We ran PBEsol in VASP on 10 crystals of four elements. What came out is the density and formation energy you see in the table. The mean atomic mass is just the formula, worked out. No calculation needed.

```
crystal	structure	mean atomic mass (u)	density (g/cm³)	formation energy (eV/atom)
CaCoCO2	P4/mmm	29	4.5	-0.690
ZrHfSi2O8	Imm2	38	6.2	-3.028
Y2Al2In3N7	R3m	48	6.7	-0.721
NiPd2Mo2Si4	P3m1	64	6.9	-0.087
CdHg2Te2Se	Imm2	141	7.2	-0.249
NbAg2BiO6	R3	61	7.5	-1.242
LiAlCuAu	F-43m	74	9.0	-0.327
V3W2MoSi3	I4mm	78	9.5	-0.254
ZrHfPd2Sn2	P-4m2	120	9.6	-0.805
MnCo2Ni4Pt	Pmm2	75	11.2	-0.017
```

Put the mean atomic mass next to the density. Mostly, when one goes up, so does the other. Here's an exception. The mean atomic mass of CdHg2Te2Se, 141 u, is higher than the 75 u of MnCo2Ni4Pt. Even so, the density of CdHg2Te2Se is lower: 7.2 g/cm³, where MnCo2Ni4Pt has 11.2 g/cm³. CdHg2Te2Se has heavier atoms than MnCo2Ni4Pt. Still, CdHg2Te2Se is the less dense one. That is because its atoms take up more room: 32.484 Å³ per atom against 11.189 Å³. The volume difference is the whole story here. Which crystal has the highest density? That's MnCo2Ni4Pt, at 11.2 g/cm³. The lowest belongs to CaCoCO2, at 4.5 g/cm³. There are 3 crystals here that contain oxygen. On average their density is 6.1 g/cm³, against 8.6 g/cm³ for the remaining ones.